We computed the electron affinity, ionisation energy and band gap of 9 films that contain calcium with LDA in VASP 6.6.1. The values are listed below. We did not relax the structures again. They had already been relaxed with PBE.

| crystal | crystal structure | film | electron affinity (eV) | ionisation energy (eV) | band gap (eV) |
|---|---|---|---|---|---|
| CaMg2BiAs(11-20) | – | 10 Å, As at the surface | 3.5 | 4.1 | 0.590 |
| CaMg2Bi2(11-20) | – | 10 Å, Bi at the surface | 3.8 | 4.4 | 0.603 |
| CaAl2GaAs(11-20) | P3m1 | 4.2 Å | 3.8 | 4.4 | 0.640 |
| Ca3BN3(110) | P4/mmm | 5.1 Å | 2.4 | 3.2 | 0.873 |
| Ca3Sn2Br10(001) | – | 11 Å, Sn at the surface | 3.6 | 6.4 | 2.801 |
| Ca3Pb2Br10(001) | – | 11 Å, Pb at the surface | 3.5 | 6.4 | 2.912 |
| Sr2Ca3Br10(001) | – | 11 Å, Sr at the surface | 2.3 | 6.2 | 3.896 |
| KCaCO3F(11-20) | P-6m2 | 5.2 Å | 2.0 | 5.9 | 3.897 |
| CaBr2(001) | – | 11 Å, Ca at the surface | 2.6 | 6.6 | 3.995 |

In most cases, a larger band gap goes together with a higher ionisation energy. KCaCO3F(11-20) is an exception to this trend: its band gap is larger than that of Ca3Sn2Br10(001) (3.897 eV against 2.801 eV), yet its ionisation energy is lower (5.9 eV against 6.4 eV).